## Change in volume per atom and maximum gap near the Fermi level across point defects in crystals that contain titanium

The table lists the change in volume per atom and maximum gap near the Fermi level of 10 point defects in crystals that contain titanium, calculated with r2SCAN in VASP.

```
crystal	crystal structure	defect	change in volume (%)	max. gap near the Fermi level (eV)
TiSi4C5	Cm	Al-doped, cell of 30 atoms	1.107	1.6
YTiAl2O6	R3	12.5% Pb	4.956	1.6
TiZnO3	R-3	Hg-doped, cell of 40 atoms	2.370	3.2
TiSiO4	F-43m	25% Al	2.843	4.5
SrTiO3	cubic perovskite	Si-doped, cell of 40 atoms	-2.296	2.2
BaSrTi2O6	Amm2	Nb-doped, cell of 40 atoms	0.592	2.3
Zr2HfTiO8	I-42m	S-doped, cell of 24 atoms	8.362	2.8
Ba4Zr2HfTiO12	I4mm	4.17% N	0.904	1.5
PbTiO3	P4mm	16.7% Ga	1.243	1.1
Sc2Ti2O7	C2/m	16.7% Mg	-0.506	3.9
```

Sorting by the maximum gap near the Fermi level leaves the change in volume per atom without any clear pattern. Si-doped SrTiO3 shows the smallest change in volume per atom, −2.296 %, and S-doped Zr2HfTiO8 the largest, 8.362 %.